### Crystals that contain zinc and their calculated formation energy, band gap, effective hole mass and effective electron mass

The following table gives calculated values of formation energy, band gap, effective hole mass and effective electron mass for 8 crystals that contain zinc. The calculations were carried out in VASP at the r2SCAN+D3(BJ) level.

```
crystal            formation energy (eV/atom)  band gap (eV)  hole mass (mₑ)  electron mass (mₑ)
ZnCdSn2O4 (Imm2)                        -1.23          0.990            0.62                2.47
ZnSn2O3 (Cmm2)                          -1.33          0.779            0.39                0.49
ZnSn5O6 (Pm)                            -1.39          0.746            0.77                0.43
MgZn2CdO4 (Amm2)                        -1.81          1.161            0.68                0.23
MgZnSe2 (P3m1)                          -1.13          2.309            0.42                0.16
ZnCd5Se3S3 (P3m1)                       -0.76          1.192            0.33                0.13
ZnSnN2 (P2_1/c)                         -0.09          0.503            0.22                0.08
ZnHgSe2 (P-4m2)                         -0.51          0.389            0.10                0.04
```

At the upper end of the formation energy values stands ZnSnN2 with -0.09 eV/atom, and at the lower end stands MgZn2CdO4 with -1.81 eV/atom. As a rule, though not without exceptions, the crystals with a higher formation energy are those with a smaller effective hole mass. An exception to the trend appears when ZnCdSn2O4 is compared with ZnSn2O3. The formation energy of ZnCdSn2O4, -1.23 eV/atom, is higher than that of ZnSn2O3, -1.33 eV/atom, and still its effective hole mass is larger, 0.62 mₑ against 0.39 mₑ.